# Calculated maximum atomic spin moment and volume per atom of crystals that contain cobalt

Calculations with revPBE in the unnamed code provided the maximum atomic spin moment and volume per atom of 7 crystals that contain cobalt, which are listed in the table below. Unlike the other columns, the mean atomic mass is obtained from the formula rather than from the calculations. With revPBE, calculated volumes are usually slightly too large, and the densities correspondingly slightly too low.

\begin{tabular}{lrrr}
\hline
crystal & max. spin moment of an atom (μB) & volume per atom (Å³) & mean atomic mass (u) \\
\hline
CoPd (R-3m) & 1.984 & 13.70 & 82.68 \\
CoRh (R-3m) & 1.843 & 12.94 & 80.92 \\
CoIr (R-3m) & 1.690 & 13.12 & 125.58 \\
CoRu (R-3m) & 1.546 & 12.70 & 80.00 \\
FeCoB2 (Pmn2\_1) & 1.295 & 7.99 & 34.10 \\
Lu2Co3Si5 (Ibam) & 0.281 & 14.65 & 66.72 \\
Ti3Co3SiGe2 (P-62m) & 0.262 & 13.70 & 54.86 \\
\hline
\end{tabular}

In general, a larger maximum atomic spin moment goes with a higher mean atomic mass, although the trend is not strict. One counterexample is CoPd, whose maximum atomic spin moment of 1.984 μB is larger than that of CoIr (1.690 μB). Its mean atomic mass of 82.68 u is nevertheless lower than the 125.58 u found for CoIr.